For 7 films with (100) faces we have calculated the work function and density of states near the Fermi level with BLYP, using VASP 6.6.1, and the results are collected in the following table. The crystal structures used here had been relaxed beforehand with r2SCAN.

```
crystal,crystal structure,film,work function (eV),DOS within 0.2 eV of the Fermi level (states/eV per atom)
Al6CuRu2(100),C2/m,16.7 Å,3.58,0.316
LaInO(100),P4/nmm,10.1 Å,2.01,0.269
W2MoSi6(100),Fmmm,9.1 Å,3.92,0.512
VWN2(100),Imm2,5.6 Å,4.23,0.703
WMoC(100),Pca2_1,12.1 Å,3.98,0.601
SrAuSi3(100),I4mm,6.6 Å,3.58,0.479
KHg2(100),Imma,10.2 Å,2.75,0.484
```

We can see a general tendency here: where the density of states near the Fermi level is higher, the work function is mostly larger as well. KHg2(100) is one case that doesn't fit. Its density of states near the Fermi level of 0.484 states/eV per atom is higher than the 0.316 states/eV per atom of Al6CuRu2(100). Its work function of 2.75 eV is smaller than the 3.58 eV of Al6CuRu2(100). In the table, VWN2(100) has the largest work function and LaInO(100) the smallest, with values of 4.23 eV and 2.01 eV respectively.